**Band gap and mean nearest-neighbour distance computed for crystals that contain lithium**

Below are the band gap and mean nearest-neighbour distance of 15 crystals that contain lithium. The calculations used r2SCAN+D4 as implemented in VASP 6.6.1. Unlike the other columns, the mean atomic mass is fixed by the formula alone.

```
crystal	structure	band gap (eV)	mean atomic mass (u)	mean nearest-neighbour distance (Å)
LiGd	CsCl type	0.000	82.09	3.25
Li2AuSb	F-43m	0.000	83.15	2.82
Li5BiO	F-43m	0.517	37.10	2.14
Li2AgSb	F-43m	0.790	60.88	2.85
LiInSe2	R-3m	1.268	69.93	2.77
LiSbO3	R-3	3.791	35.34	1.99
LiAsO3	R-3	4.633	25.97	1.85
LiHO	P4/nmm	5.006	7.98	1.29
Li4H4SeSO10	P1	5.162	15.14	1.45
LiCl	I4/mmm	6.438	21.20	2.45
Li2H2SO5	P2_1	6.621	12.80	1.41
LiCl	wurtzite	6.725	21.20	2.36
LiCl	zinc blende	6.759	21.20	2.36
LiBO2	I-42d	8.088	12.44	1.60
LiF	rock salt	10.695	12.97	1.99
```

LiGd has the largest mean nearest-neighbour distance in the table, 3.25 Å, and LiHO has the smallest mean nearest-neighbour distance, 1.29 Å. The mean nearest-neighbour distance and the mean atomic mass tend to rise together: a larger mean nearest-neighbour distance usually comes with a higher mean atomic mass. The tendency does not hold for LiCl (I4/mmm) and Li5BiO. Although LiCl (I4/mmm) has a larger mean nearest-neighbour distance (2.45 Å against 2.14 Å), its mean atomic mass of 21.20 u is lower than the 37.10 u of Li5BiO.